Computed densities of states near the Fermi level for a set of crystals of three elements

The densities of states near the Fermi level given here for 15 crystals of three elements were obtained by calculation, with LDA as the method and FLEUR as the code. Structural relaxation was carried out earlier with PBEsol, and the relaxed structures served as input for these calculations. The mean atomic mass listed here is derived from the formula, not computed by the workflow.

\begin{tabular}{lrrr}
\hline
crystal & structure & mean atomic mass (u) & DOS within 0.2 eV of the Fermi level (states/eV per atom) \\
\hline
Ni2Cu2Ru & C2/m & 69.11 & 1.541 \\
Fe2CoNi & P4/mmm & 57.33 & 1.256 \\
TiAlRu2 & Heusler & 69.25 & 0.876 \\
CaMnBi2 & P4/nmm & 128.24 & 0.726 \\
TaRuN & P4/nmm & 98.68 & 0.725 \\
CoSiGe & P-62m & 53.22 & 0.704 \\
NiCu6Pt & P4/mmm & 79.38 & 0.488 \\
ScZnAu6 & P4/mmm & 161.52 & 0.454 \\
MoSiC & I4mm & 45.35 & 0.410 \\
InCuO3 & R3m & 45.27 & 0.369 \\
Hf3CrN4 & Pm-3m & 80.44 & 0.361 \\
SrVO3 & cubic perovskite & 37.31 & 0.313 \\
InAg6Sn & P4/mmm & 110.09 & 0.309 \\
CuAu5Sn2 & Pmm2 & 160.73 & 0.297 \\
Hf3TaC4 & P4/mmm & 95.56 & 0.188 \\
\hline
\end{tabular}

The highest density of states near the Fermi level in this set belongs to Ni2Cu2Ru (1.541 states/eV per atom), and the lowest density of states near the Fermi level belongs to Hf3TaC4 (0.188 states/eV per atom). No clear connection between the mean atomic mass and the density of states near the Fermi level can be seen in these results. A mean density of states near the Fermi level of 1.095 states/eV per atom is found for the 3 crystals that contain nickel, and one of 0.478 states/eV per atom for the remaining crystals. A similar mean atomic mass, 69.11 u for Ni2Cu2Ru and 69.25 u for TiAlRu2, does not lead to a similar density of states near the Fermi level here: the values are 1.541 states/eV per atom and 0.876 states/eV per atom.